## Crystals of space group P3m1: calculated minimum direct gap and effective hole mass

Calculations with VASP at the HSE06 level yielded the minimum direct gap and effective hole mass reported below for 7 crystals of space group P3m1. Calculations of this kind do not show whether all of these crystals can be made, and some of them exist only on paper.

| crystal | minimum direct gap (eV) | hole mass (mₑ) |
|---|---|---|
| MgCdS2 | 3.038 | 0.57 |
| AlAgTe2 | 1.156 | 0.34 |
| CaMg2AsP | 2.807 | 0.32 |
| Al6SbAs4P | 1.264 | 0.29 |
| Al2Ga4As3P3 | 1.847 | 0.27 |
| Mg2CdHgTe4 | 1.331 | 0.26 |
| GaAlAs2 | 1.679 | 0.23 |

Of all entries, MgCdS2 shows the largest effective hole mass, 0.57 mₑ, and GaAlAs2 the smallest, 0.23 mₑ. The data do not reveal a clear dependence of the effective hole mass on the minimum direct gap. The 4 crystals that contain arsenic have a mean effective hole mass of 0.28 mₑ, while the remaining ones average 0.39 mₑ.